## Computed formation energy, elastic constant C33 and estimated Vickers hardness of crystals that contain gallium

Calculations with PET-OMAD-S in UPET gave formation energy, elastic constant C33 and estimated Vickers hardness for 10 crystals that contain gallium. The table collects the results.

\begin{tabular}{lrrr}
\hline
crystal & formation energy (eV/atom) & C33 (GPa) & estimated Vickers hardness (GPa) \\
\hline
AlGa2N3 (I-4m2) & -0.895 & 265.68 & 15.7 \\
Ga6PN5 (P31m) & -0.476 & 325.57 & 13.5 \\
Al2Ga3InN6 (P-4m2) & -0.769 & 241.60 & 13.4 \\
Ga5SbAs2P2 (R3m) & -0.274 & 131.68 & 5.4 \\
Ga2SbP (P-4m2) & -0.204 & 91.72 & 5.2 \\
Ga3In2As2P3 (R3m) & -0.263 & 134.59 & 5.1 \\
Ga5Sb2As2P (R3m) & -0.210 & 119.28 & 5.0 \\
Ga2BSb3 (P3m1) & 0.172 & 126.32 & 4.7 \\
Al2GaIn3Sb6 (P3m1) & -0.081 & 86.00 & 3.4 \\
Ga3In2Sb5 (R3m) & -0.086 & 88.04 & 3.4 \\
\hline
\end{tabular}

A higher formation energy mostly goes with a lower estimated Vickers hardness. This is a tendency, not a strict rule. Compare Ga2BSb3 with Ga3In2Sb5. The formation energy of Ga2BSb3 is higher: 0.172 eV/atom against −0.086 eV/atom. The estimated Vickers hardness of Ga2BSb3 is higher: 4.7 GPa against 3.4 GPa. The mean estimated Vickers hardness is 14.2 GPa for crystals that contain nitrogen. There are 3 of them. The remaining crystals average 4.6 GPa.